The 15 point defects in crystals that contain oxygen in the following table are characterised by their gap between filled and empty levels and maximum atomic spin moment, each value being the result of a calculation with PBE in VASP.

```
crystal,crystal structure,defect,gap between filled and empty levels (eV),max. spin moment of an atom (μB)
Al2O3,C2/m,"Ce-doped, cell of 30 atoms",0.085,0.9
HfTiO4,Cm,12.5% N,0.409,0.5
CrAgO2,R-3m,"Pb-doped, cell of 28 atoms",0.000,2.8
ZnGeO3,R-3,12.5% Ga,0.000,0.1
KNb2CuO6,R32,"K vacancy, cell of 39 atoms",0.000,0.3
Zn2SiO4,I-42d,"Cu-doped, cell of 28 atoms",0.384,0.6
NbVO5,Cm,"V interstitial, cell of 29 atoms",0.036,1.3
AlGa2InO6,R3,"Zn-doped, cell of 40 atoms",0.000,0.1
Mg2GeO4,P-3m1,"Mg vacancy (site 2 of 2), cell of 27 atoms",0.000,0.3
Li2MgMn3O8,R-3m,"Li vacancy, cell of 27 atoms",0.000,2.8
TiFeO3,R3c,"Fe vacancy, cell of 39 atoms",0.000,3.6
BaSrTi2O6,P4mm,"V-doped, cell of 30 atoms",0.000,0.8
MgAlGaO4,Imma,"Ga vacancy, cell of 27 atoms",0.000,0.4
Hf2VAlO8,I-4,"O vacancy (next to 1 V), cell of 23 atoms",0.000,1.2
MgZnH4O4,–,"Cu-doped, sheet, cell of 40 atoms",0.995,0.6
```

No clear connection between the maximum atomic spin moment and the gap between filled and empty levels can be made out in this table.